The following 18 crystals of space group R3m were calculated with PET-OMat-S in UPET. The table gives their elastic constant C44, estimated Vickers hardness and volume per atom.

| crystal | C44 (GPa) | estimated Vickers hardness (GPa) | volume per atom (Å³) |
|---|---|---|---|
| Al5B2N7 | 106 | 15.2 | 9.4 |
| Si8GeC | 56 | 8.6 | 18.6 |
| Si6SnC | 47 | 7.7 | 19.0 |
| Al5As2P3 | 38 | 6.6 | 21.9 |
| Al7As3P4 | 38 | 6.5 | 22.0 |
| AlGa6As4P3 | 37 | 6.3 | 22.5 |
| Ge5Sn2C | 34 | 5.6 | 23.4 |
| Al4SbAsP2 | 32 | 5.5 | 23.6 |
| Ga4SbAsP2 | 32 | 5.5 | 23.8 |
| Si3Ge4Sn3 | 32 | 5.3 | 26.4 |
| AlIn4As2P3 | 27 | 4.6 | 26.5 |
| In5As2P3 | 25 | 4.4 | 27.7 |
| Ge7Sn3 | 25 | 4.1 | 27.7 |
| In2AsP | 25 | 4.3 | 28.0 |
| Ga5Sb4As | 26 | 4.4 | 28.8 |
| In4SbAsP2 | 23 | 3.7 | 29.6 |
| Al6InSb7 | 23 | 3.9 | 31.1 |
| GaInSb2 | 18 | 3.1 | 33.3 |

Across the table, Al5B2N7 is at the top end of the estimated Vickers hardness range with 15.2 GPa, and GaInSb2 is at the bottom end with 3.1 GPa. In general, a higher estimated Vickers hardness goes with a higher elastic constant C44 in this table.